## Formation energy, density and lattice parameter a of crystals of space group P4/mbm that contain palladium

For 8 crystals of space group P4/mbm that contain palladium, the following table gives the formation energy, density and lattice parameter a as calculated with PET-OMat-S in UPET 0.3.1. The mean atomic mass is fixed by the formula, so it is not a calculated result like the rest.

\begin{tabular}{lrrrr}
\hline
crystal & mean atomic mass (u) & formation energy (eV/atom) & density (g/cm³) & a (Å) \\
\hline
Lu2CdPd2 & 135.0 & -0.82 & 10.575 & 7.69 \\
Lu2Pd2Sn & 136.3 & -0.94 & 10.731 & 7.68 \\
Gd2Pd2Pb & 146.9 & -0.82 & 10.399 & 8.00 \\
Sc2Pd2Pb & 102.0 & -0.77 & 8.494 & 7.68 \\
Lu2Pd2Si & 118.2 & -0.79 & 10.008 & 7.21 \\
Lu2Pd2Pb & 154.0 & -0.84 & 11.765 & 7.89 \\
Ti2PdSi2 & 51.7 & -0.80 & 5.762 & 6.28 \\
Y2Pd2Pb & 119.6 & -0.85 & 8.687 & 7.97 \\
\hline
\end{tabular}

A larger lattice parameter a mostly goes with a higher mean atomic mass here, although the trend is not strict. Not every crystal fits, though. Y2Pd2Pb has a larger lattice parameter a than Lu2Pd2Sn (7.97 Å against 7.68 Å), yet a lower mean atomic mass (119.6 u against 136.3 u).

If we split the table, the 4 crystals that contain lead come to a mean lattice parameter a of 7.88 Å, against 7.21 Å for all others. No crystal here goes above the lattice parameter a of Gd2Pd2Pb, which is 8.00 Å, or below that of Ti2PdSi2, which is 6.28 Å.